The values in this table are calculated mean nearest-neighbour distance and surface energy for 11 films with (0001) faces, obtained with PET-OMAD-S as implemented in UPET.

| crystal | crystal structure | film | mean nearest-neighbour distance (Å) | surface energy (J/m²) |
|---|---|---|---|---|
| SiO2(0001) | P3_221 | 5.5 Å | 1.5772 | 2.351 |
| Sn3N4(0001) | P6_3/m | 6.9 Å | 2.0550 | 1.320 |
| LiAg2(0001) | P-3m1 | 6.8 Å | 2.6903 | 0.728 |
| SrIn3(0001) | P6_3/mmc | 5.0 Å | 3.1991 | 0.557 |
| ZnAlGa(0001) | R-3m | 20.6 Å | 2.5593 | 0.626 |
| Ga3Pt2(0001) | P-3m1 | 10.5 Å | 2.5575 | 1.115 |
| In2Se3(0001) | R-3c | 9.4 Å | 2.7112 | 0.021 |
| Sc(0001) | hcp | 10.2 Å | 3.0762 | 1.156 |
| TaSi2(0001) | P6_422 | 4.4 Å | 2.5348 | 2.217 |
| NbSi2(0001) | P6_422 | 8.8 Å | 2.5423 | 2.129 |
| WSn2(0001) | P6_222 | 10.0 Å | 2.7748 | 0.841 |

At 3.1991 Å, the mean nearest-neighbour distance of SrIn3(0001) is the largest in the table. The smallest is that of SiO2(0001), at 1.5772 Å. Across the table, the surface energy tends to be lower in crystals whose mean nearest-neighbour distance is larger. Sc(0001) departs from this pattern relative to ZnAlGa(0001). Its mean nearest-neighbour distance is larger, 3.0762 Å against 2.5593 Å, while its surface energy is higher, 1.156 J/m² against 0.626 J/m².